Calculations with r2SCAN in the unnamed plane-wave code were carried out for 11 crystals of two elements, and the resulting densities of states near the Fermi level are tabulated below. Prior to these calculations, each crystal structure was relaxed with PBE. The mean atomic mass is included for reference. It is fixed by the formula and does not come from the calculations.

```
crystal           DOS within 0.2 eV of the Fermi level (states/eV per atom)  mean atomic mass (u)
Al6Co (C2/m)                                                           0.42                  31.5
TiAl2 (Cmmm)                                                           0.41                  33.9
FeO (P4_2/mmc)                                                         0.54                  35.9
CoSi (CsCl type)                                                       0.26                  43.5
ZrSi2 (Fddd)                                                           0.31                  49.1
Al3Cu5 (P-6m2)                                                         0.24                  49.8
Ni3Te2 (P2_1/m)                                                        0.83                  86.3
ScAg2 (I4/mmm)                                                         0.38                  86.9
AlIr (P3m1)                                                            0.47                 109.6
CoAu (P4/mmm)                                                          0.51                 128.0
Cd2Bi (P-6m2)                                                          0.44                 144.6
```

The mean atomic mass and the density of states near the Fermi level appear to vary independently of each other in this set. A similar mean atomic mass does not guarantee a similar density of states near the Fermi level. For Ni3Te2 and ScAg2, the mean atomic mass is 86.3 u and 86.9 u, but the density of states near the Fermi level is 0.83 states/eV per atom and 0.38 states/eV per atom.